Calculated with PBEsol in VASP 6.6.1, the volume per atom and density of 15 crystals of space group Pa-3 are listed here. The mean atomic masses are fixed by the formulas and were not calculated.

| crystal | mean atomic mass (u) | volume per atom (Å³) | density (g/cm³) |
|---|---|---|---|
| IrTe2 | 149 | 22.412 | 11.05 |
| OsTe2 | 148 | 21.786 | 11.32 |
| HfTe2 | 145 | 28.711 | 8.36 |
| WSb2 | 142 | 24.253 | 9.75 |
| PtSe2 | 118 | 19.290 | 10.13 |
| OsSe2 | 116 | 17.494 | 11.02 |
| CoSb2 | 101 | 19.596 | 8.54 |
| PdSe2 | 88 | 19.413 | 7.54 |
| OsS2 | 85 | 14.702 | 9.58 |
| HfO2 | 70 | 11.227 | 10.38 |
| CoAs2 | 70 | 15.212 | 7.60 |
| NiP2 | 40 | 13.106 | 5.10 |
| AlN | 20 | 10.009 | 3.40 |
| NiN2O6 | 20 | 11.053 | 3.05 |
| MgN2O6 | 16 | 11.990 | 2.28 |

Crystals with a higher mean atomic mass mostly have a higher density as well. HfTe2 and HfO2 go against this tendency. The mean atomic mass of HfTe2 is 145 u and that of HfO2 is 70 u, but the density of HfTe2, 8.36 g/cm³, is lower than that of HfO2, 10.38 g/cm³. HfTe2 has the heavier atoms but is still the less dense of the two, because they take up more room: 28.711 Å³ per atom against 11.227 Å³ for HfO2. The highest density is that of OsTe2, at 11.32 g/cm³, and the lowest is that of MgN2O6, at 2.28 g/cm³.